Density of states near the Fermi level, mean nearest-neighbour distance and work function of films that contain silicon

Using r2SCAN in the unnamed code, we obtained the density of states near the Fermi level, mean nearest-neighbour distance and work function of 11 films that contain silicon. The table shows them.

| crystal | crystal structure | film | DOS within 0.2 eV of the Fermi level (states/eV per atom) | mean nearest-neighbour distance (Å) | work function (eV) |
|---|---|---|---|---|---|
| HfVSi4(010) | Amm2 | 3.6 Å | 0.95 | 2.4119 | 4.640 |
| Zr2WSi2(100) | P4/mbm | 6.7 Å | 0.87 | 2.5872 | 3.879 |
| Ba5LaAl4Si4(010) | – | 10 Å, La at the surface | 0.71 | 2.8620 | 3.029 |
| ThPt2Si2(100) | P4/nmm | 4.3 Å | 0.71 | 2.5298 | 4.306 |
| WMoSi3Ge(010) | Amm2 | 6.9 Å | 0.60 | 2.5363 | 4.282 |
| CoSi2(110) | fluorite | 3.8 Å | 0.59 | 2.2605 | 4.839 |
| Ni4PdSi2Ge(100) | – | 9 Å, Pd at the surface | 0.49 | 2.3008 | 4.805 |
| ZrTiSi3Ge(100) | C2 | 4.4 Å | 0.42 | 2.4860 | 4.025 |
| PdPtSiGe(010) | Pmc2_1 | 6.1 Å | 0.39 | 2.4222 | 4.266 |
| Co3Ni5Ir2Si20(11-20) | – | 9 Å, Ir at the surface | 0.32 | 2.3043 | 5.040 |
| PtSi(001) | Pnma | 15.0 Å | 0.32 | 2.4022 | 4.870 |

A trend links the two properties. When the mean nearest-neighbour distance is larger, the work function is usually smaller. Compare ThPt2Si2(100) with PdPtSiGe(010). The mean nearest-neighbour distance of ThPt2Si2(100) is larger, at 2.5298 Å against 2.4222 Å. But its work function is larger, at 4.306 eV against 4.266 eV. The work function ranges from 3.029 eV for Ba5LaAl4Si4(010) to 5.040 eV for Co3Ni5Ir2Si20(11-20).